# Crystals of four elements and their calculated volume per atom, effective electron mass and band gap

This table gathers calculated values of the volume per atom, effective electron mass and band gap for 12 crystals of four elements. All of them come from r2SCAN calculations run in the unnamed plane-wave code.

| crystal | volume per atom (Å³) | electron mass (mₑ) | band gap (eV) |
|---|---|---|---|
| Sc2GaIn2N5 (Cm) | 11.5 | 0.22 | 2.127 |
| Cs3RbPb4Br12 (Pm) | 37.9 | 0.69 | 3.262 |
| La2ZnSiO6 (R-3) | 11.3 | 1.28 | 4.640 |
| LiGa2AgSe4 (I-4) | 24.1 | 0.18 | 1.781 |
| Mg2Cd2TeS3 (P3m1) | 26.3 | 0.20 | 0.843 |
| Ga3As2PO12 (C2) | 13.5 | 0.49 | 4.315 |
| YSc2Al2N5 (R-3m) | 10.8 | 0.34 | 0.831 |
| Y2ScAlN4 (Cm) | 12.6 | 0.32 | 1.004 |
| Ba3ZrHf2O9 (P-3m1) | 14.7 | 0.51 | 4.011 |
| MgTi2GeO6 (R3) | 11.0 | 2.41 | 1.819 |
| InGaZnO4 (R3m) | 11.6 | 0.22 | 1.765 |
| Pb4Te2SeS (P4/mmm) | 31.7 | 0.18 | 0.315 |

Of the crystals in the table, La2ZnSiO6 has the largest band gap, at 4.640 eV, and Pb4Te2SeS the smallest band gap, at 0.315 eV. For most pairs of crystals in the table, the one whose band gap is larger also has the larger effective electron mass.

Not every pair fits the tendency. The band gap of LiGa2AgSe4 (1.781 eV) is larger than that of YSc2Al2N5 (0.831 eV), but the effective electron mass of LiGa2AgSe4, 0.18 mₑ, is smaller than the 0.34 mₑ found for YSc2Al2N5. The comparison of Ga3As2PO12 with MgTi2GeO6 gives another exception. Although the band gap of Ga3As2PO12 is larger at 4.315 eV, against 1.819 eV for MgTi2GeO6, its effective electron mass of 0.49 mₑ is smaller than the 2.41 mₑ found for MgTi2GeO6.